## Electron affinity and ionisation energy of films that contain copper

For 11 films that contain copper, the table gives the electron affinity and ionisation energy that HSEsol calculations in VASP yield. Before these calculations, the crystal structures were relaxed with PBEsol.

| crystal | crystal structure | film | electron affinity (eV) | ionisation energy (eV) |
|---|---|---|---|---|
| YSc2Cu3O6(11-20) | – | 10 Å, Y at the surface | 1.10 | 3.99 |
| CuScO2(11-20) | – | 10 Å, Sc at the surface | 1.42 | 4.99 |
| LuCuS2(11-20) | P3m1 | 7.6 Å | 2.74 | 5.48 |
| ScCuS2(11-20) | P3m1 | 9.3 Å | 3.53 | 5.58 |
| GaCuO2(11-20) | P6_3/mmc | 4.5 Å | 3.64 | 5.64 |
| GaCuSe2(110) | I-42d | 7.9 Å | 3.86 | 5.94 |
| Cu2O(111) | Pn-3m | 4.9 Å | 4.07 | 6.11 |
| InCuSe2(110) | I-42d | 8.2 Å | 4.22 | 5.76 |
| TlCuSe2(110) | I-42d | 6.2 Å | 4.68 | 5.57 |
| CrCuS2(11-20) | R3m | 6.9 Å | 4.95 | 5.71 |
| CuAgO(100) | P4_322 | 8.8 Å | 5.56 | 6.23 |

In most cases, a crystal with a higher ionisation energy also shows a larger electron affinity. The tendency does not hold for GaCuSe2(110) and TlCuSe2(110). Although GaCuSe2(110) has a higher ionisation energy (5.94 eV against 5.57 eV), its electron affinity is smaller than that of TlCuSe2(110) (3.86 eV against 4.68 eV). The smallest electron affinity belongs to YSc2Cu3O6(11-20) (1.10 eV), the largest electron affinity to CuAgO(100) (5.56 eV). The mean electron affinity is 2.02 eV among the 3 crystals that contain scandium, compared with 4.21 eV among the others.